### Crystals that contain sulfur: effective hole mass and minimum direct gap

Using rSCAN as implemented in GPAW 26.7.0, the effective hole mass and minimum direct gap were computed for 6 crystals that contain sulfur. The table summarizes these values. All structures had first been relaxed using HSE06+D3, and these calculations start from the relaxed geometries.

```
crystal      structure  hole mass (mₑ)  minimum direct gap (eV)
AlSiPS            P3m1            0.63                     2.37
GaS               R-3m            0.52                     2.14
AlGePS            P3m1            0.50                     2.27
AlSnPS            P3m1            0.50                     1.46
Mg2Al2Te2S3      P-3m1            0.37                     3.23
Mg2In2Te2S3      P-3m1            0.30                     2.02
```

- Knowing the minimum direct gap of a crystal in this table does not allow a reliable guess at its effective hole mass.
- The minimum direct gap ranges from 1.46 eV for AlSnPS to 3.23 eV for Mg2Al2Te2S3.
- The minimum direct gap decreases steadily along the series AlSiPS 2.37 eV, AlGePS 2.27 eV, AlSnPS 1.46 eV, in which one element is replaced by the next one down its group.